**Exercise: comparing volume per atom and density across crystals that contain oxygen**

Let us work through a set of 10 crystals that contain oxygen. Their volume per atom and density were calculated with UPET at the PET-OMAD-S level and are listed below. The mean atomic mass needs no calculation of the electronic structure. The formula is enough to give it.

| crystal | structure | volume per atom (Å³) | mean atomic mass (u) | density (g/cm³) |
|---|---|---|---|---|
| Zn5CdO6 | Cm | 12.454 | 44.61 | 5.9 |
| TiSnO4 | Cc | 24.159 | 38.43 | 2.6 |
| Zr3HfO8 | Immm | 12.616 | 48.35 | 6.4 |
| MgZn5O6 | P31m | 11.827 | 37.27 | 5.2 |
| HfSnO4 | P-4m2 | 11.223 | 60.20 | 8.9 |
| SrSnO2 | P2_1/m | 20.091 | 59.58 | 4.9 |
| Mg3HgO4 | Cmmm | 10.748 | 42.19 | 6.5 |
| ZrHf3O8 | Amm2 | 10.921 | 62.89 | 9.6 |
| ScNbN2O | Cmmm | 16.066 | 36.38 | 3.8 |
| Sr2HfTiO6 | Pmm2 | 12.909 | 49.76 | 6.4 |

- Comparing the columns, crystals with a larger volume per atom mostly have a lower density.
- An exception appears with Sr2HfTiO6 and MgZn5O6. Although Sr2HfTiO6 has the larger volume per atom (12.909 Å³ against 11.827 Å³), its density of 6.4 g/cm³ is higher than the 5.2 g/cm³ of MgZn5O6.
- Density is mean atomic mass over volume per atom. For Sr2HfTiO6 the volume per atom is larger, but the mean atomic mass is higher as well (49.76 u against 37.27 u for MgZn5O6), and that is what makes Sr2HfTiO6 the denser one.
- Reading down the density column, ZrHf3O8 has the highest value at 9.6 g/cm³, and TiSnO4 has the lowest at 2.6 g/cm³.
- The mean density is 7.8 g/cm³ for the 4 crystals that contain hafnium and 4.8 g/cm³ for those that do not.